Change in volume per atom, distance to the site's neighbours and maximum gap near the Fermi level for a set of point defects in crystals that contain indium

Calculations with PBE in the unnamed code were performed for 16 point defects in crystals that contain indium, and the resulting change in volume per atom, distance to the site's neighbours and maximum gap near the Fermi level are collected in the table below.

```
crystal	crystal structure	defect	change in volume (%)	mean distance to neighbours (Å)	max. gap near the Fermi level (eV)
InCuSe2	P-4m2	Pb-doped, cell of 32 atoms	1.6	2.86	0.247
BaSrIn2O5	Cc	La-doped, cell of 36 atoms	-0.3	2.67	1.051
Al4In4Sb3AsP4	R3m	Mg-doped, cell of 32 atoms	-0.4	2.61	0.263
YSc2InN4	I-4m2	Se-doped, cell of 32 atoms	4.9	2.56	0.639
GaInP2	R3m	Hg-doped, cell of 28 atoms	-0.4	2.53	0.416
Ga5InP6	Cm	As-doped, cell of 24 atoms	1.0	2.50	1.001
Sc3In2N5	C2/m	25% Cd	0.5	2.40	1.684
Al2GaInO6	Cm	Cd-doped, cell of 30 atoms	4.9	2.30	2.203
Sc5InN6	P2/m	C-doped, cell of 24 atoms	1.0	2.29	0.323
YScInN3	P3m1	Ti-doped, cell of 24 atoms	-2.9	2.24	1.055
AlGaInN3	Cm	Pb-doped, cell of 24 atoms	2.0	2.24	0.530
Sc7InN8	C2/m	Hf-doped, cell of 48 atoms	0.1	2.22	0.400
InGaZnO4	R3m	Cd-doped, cell of 49 atoms	1.3	2.20	1.030
Al3InO6	R3	Ge-doped, cell of 40 atoms	1.7	2.06	2.814
ZnAlInSe4	I-4	N-doped, cell of 35 atoms	-2.5	2.00	1.269
GaInCu2O4	P-6m2	N-doped, cell of 48 atoms	0.1	1.80	0.234
```

No clear relation between the maximum gap near the Fermi level and the change in volume per atom is seen in this table.